### Crystals that contain zinc and their computed elastic constant C12, maximum zone-centre phonon frequency without LO shift, shear modulus and volume per atom

The elastic constant C12, maximum zone-centre phonon frequency without LO shift, shear modulus and volume per atom shown in the table for 10 crystals that contain zinc are not measured but computed, using MACE-MPA-0 as implemented in MACE.

| crystal | structure | C12 (GPa) | max. phonon at Γ, no LO shift (cm⁻¹) | shear modulus (GPa) | volume per atom (Å³) |
|---|---|---|---|---|---|
| Zn3CdO4 | P4/mmm | 98.92 | 494.87 | 52 | 11.160 |
| MgZn5O6 | R3 | 108.97 | 506.03 | 41 | 12.360 |
| ZnO | wurtzite | 111.56 | 503.92 | 40 | 12.416 |
| CaZn2O3 | I-4m2 | 66.02 | 468.85 | 26 | 14.072 |
| TiZn | CsCl type | 95.06 | 220.76 | 54 | 15.464 |
| HfTaZnRe | F-43m | 161.78 | 156.65 | 43 | 16.717 |
| ZnSe3C | R-3c | 39.62 | 656.35 | 11 | 21.616 |
| ZnAu2Sn2Pb | R3m | 48.34 | 129.23 | 9 | 25.172 |
| BaCaZn2Ge2 | P-6m2 | 31.03 | 183.70 | 26 | 25.189 |
| SrZn2SbAs | P3m1 | 30.80 | 165.87 | 18 | 25.466 |

The elastic constant C12 ranges from 30.80 GPa for SrZn2SbAs up to 161.78 GPa for HfTaZnRe, so these two crystals mark the lowest and the highest elastic constant C12 in the table. As a tendency, the crystals whose elastic constant C12 is higher show a smaller volume per atom, even if a few do not fit. Compare HfTaZnRe with Zn3CdO4: HfTaZnRe has the higher elastic constant C12, 161.78 GPa against 98.92 GPa, while its volume per atom of 16.717 Å³ is larger than the 11.160 Å³ of Zn3CdO4.